The table below holds the effective electron mass, formation energy and mean nearest-neighbour distance of 13 crystals that contain gallium, obtained from PBE calculations performed in the unnamed code.

```
crystal        structure  electron mass (mₑ)  formation energy (eV/atom)  mean nearest-neighbour distance (Å)
AlGaSbAs      I2_12_12_1                0.04                     -0.2763                                 2.54
AlGa3In2N6          P3m1                0.10                     -0.3282                                 1.98
AlGa4In3P8            Pm                0.09                     -0.3670                                 2.41
Ga4InP5              R3m                0.09                     -0.3715                                 2.40
ScGaInN3            C2/m                0.21                     -0.4457                                 2.20
Sc2Ga3InN6            Cm                0.16                     -0.5163                                 2.04
ScGa2N3           P6_3mc                0.21                     -0.7868                                 1.99
ScAl2Ga2InN6          Cm                0.22                     -0.8048                                 1.96
ScAl3Ga2N6            Cm                0.27                     -1.0593                                 1.93
Sc4GaN5             R-3m                0.32                     -1.4991                                 2.23
Zn4GaInO7       P6_3/mmc                0.17                     -1.5249                                 2.00
Ga3InO6               Cm                0.21                     -1.6621                                 1.91
ScGaSi2O7             C2                0.62                     -2.7055                                 1.71
```

Crystals with a higher formation energy tend to have a smaller effective electron mass. The trend does not hold for ScAl2Ga2InN6 and Zn4GaInO7. Although the formation energy of ScAl2Ga2InN6 is higher (-0.8048 eV/atom versus -1.5249 eV/atom), its effective electron mass, 0.22 mₑ, is larger than that of Zn4GaInO7, 0.17 mₑ. For the 3 crystals that contain oxygen, the formation energy averages -1.9642 eV/atom, compared with -0.6455 eV/atom for the rest.